**Single layers: electron affinity and ionisation energy**

For 8 single layers we ran PBE calculations in SIESTA 5.4.2. The table shows the resulting electron affinity and ionisation energy. The crystal structures had been relaxed with PBE+D3(BJ) before these calculations.

```
crystal      electron affinity (eV)  ionisation energy (eV)
PtS2                           4.63                   6.462
NaLiNb2Br12                    4.99                   6.414
PtSnS4                         4.88                   6.119
WMoS4                          4.08                   5.898
MnS2                           5.02                   5.738
HfSe2                          4.95                   5.508
VAgP2Se6                       4.93                   4.944
Re2WMo2S10                     4.29                   4.606
```

Among these crystals, PtS2 has the highest ionisation energy (6.462 eV) and Re2WMo2S10 the lowest (4.606 eV). Sorting by electron affinity does not bring any clear order into ionisation energy for this set.